The maximum atomic spin moments of crystals that contain manganese

Using LDA in CP2K, we calculated the maximum atomic spin moments of 18 crystals that contain manganese, and the results are collected in the table below. The structures used here come from an earlier relaxation with PBEsol, a different method from the one used for the values. The mean atomic mass is given by the formula of each crystal, not by the calculations.

```
crystal            mean atomic mass (u)  max. spin moment of an atom (μB)
MnFeCoNi (Pmm2)                    57.1                               2.3
MnCrP2 (Pnnm)                      42.2                               1.0
VMnAl2B2 (Amm2)                    30.2                               1.1
MnCoGe (P6_3/mmc)                  62.2                               2.9
MnNi3N (P4/mmm)                    49.0                               2.9
La2VMnS6 (Fm-3m)                   57.6                               3.4
NaMnO2 (P-1)                       27.5                               3.7
MnFe3N (P4/mmm)                    47.3                               3.0
MnNi2Sn (Heusler)                  72.8                               3.7
La2MnFeO6 (R-3)                    48.5                               3.8
MnTl4SnF12 (R-3m)                  67.7                               2.8
MnCdSeS (R3m)                      69.6                               4.6
Mn2Ga5 (P4/mbm)                    65.5                               2.4
ScMn2InO6 (P-3m1)                  36.6                               3.7
Mn2CuSn (Ama2)                     73.0                               2.9
Mn2TeSe (C222)                     79.1                               4.4
Mn2ZnS3 (Immm)                     45.2                               4.3
MnCrSb2 (Pnnm)                     87.6                               3.3
```

As far as this table goes, the maximum atomic spin moment and the mean atomic mass seem to be unrelated. If the table is split in two, the 3 crystals that contain sulfur average 4.1 μB in maximum atomic spin moment, while the remaining ones average 2.9 μB. No crystal in the table has a maximum atomic spin moment above that of MnCdSeS, which comes to 4.6 μB, and none falls below that of MnCrP2, at 1.0 μB.